**Density, mean nearest-neighbour distance and band gap across crystals that contain arsenic**

This brief covers 7 crystals that contain arsenic. Their density, mean nearest-neighbour distance and band gap, as listed in the table, were calculated with LDA in CP2K. The mean atomic mass column follows from the formulas and is not an outcome of the calculations.

```
crystal       structure  density (g/cm³)  mean atomic mass (u)  mean nearest-neighbour distance (Å)  band gap (eV)
Mg6As3P            R-3m              2.9                    40                                 2.61          0.431
Al5InSb2As4          Pm              4.4                    66                                 2.49          0.698
AlGaIn2As2P2         Pm              4.8                    67                                 2.43          0.286
Ga2In4AsP5           Cm              4.9                    69                                 2.41          0.605
CoNiAsI            P3m1              6.9                    80                                 2.30          0.000
Ga2In2SbAs3        Amm2              5.6                    89                                 2.53          0.000
Y5AsTe3Se3         P3m1              5.8                    95                                 2.85          0.000
```

Mean atomic mass and band gap broadly run against each other in this set, with a higher mean atomic mass usually matched by a smaller band gap. The tendency does not hold for Al5InSb2As4 compared with Mg6As3P. Although the mean atomic mass of Al5InSb2As4 is higher, 66 u as opposed to 40 u, its band gap of 0.698 eV is larger than the 0.431 eV of Mg6As3P.

Al5InSb2As4 and AlGaIn2As2P2 have nearly the same mean atomic mass (66 u and 67 u) but clearly different values of band gap (0.698 eV and 0.286 eV). The 3 crystals that contain phosphorus have a mean band gap of 0.441 eV, compared with 0.174 eV for the rest.